Crystals that contain antimony: density and volume per atom

Below are the density and volume per atom of 9 crystals that contain antimony. The calculations used MACE-MPA-0 as implemented in MACE. The mean atomic mass was obtained from the formula and is not an output of the runs.

```
crystal,structure,density (g/cm³),mean atomic mass (u),volume per atom (Å³)
Fe2SbTe,P-6m2,8.5,90.3,17.668
NaSb2,C2/m,4.5,88.8,32.528
BiSbSe3,Pmc2_1,6.2,113.5,30.371
SbO2,fluorite,6.8,51.3,12.440
AlGa3Sb4,Amm2,5.0,90.4,29.840
Al3In3Sb4P2,P3m1,4.6,81.2,29.458
AlGa2Sb3,P6_3mc,4.9,88.6,29.791
SrCu2Sb2,P-3m1,5.9,91.6,25.692
Sc2PdPtSb2,P-4m2,8.1,105.8,21.567
```

Fe2SbTe has the highest density in the table, 8.5 g/cm³, and NaSb2 has the lowest density, 4.5 g/cm³. There is a tendency for the density to be lower when the volume per atom is larger. BiSbSe3 and Al3In3Sb4P2 go against this tendency. BiSbSe3 has the larger volume per atom (30.371 Å³ against 29.458 Å³), yet its density is higher: 6.2 g/cm³ against 4.6 g/cm³. The higher density of BiSbSe3 compared with Al3In3Sb4P2 comes from its heavier atoms. The mean atomic mass is 113.5 u for BiSbSe3 and 81.2 u for Al3In3Sb4P2, and this outweighs the larger volume per atom of BiSbSe3.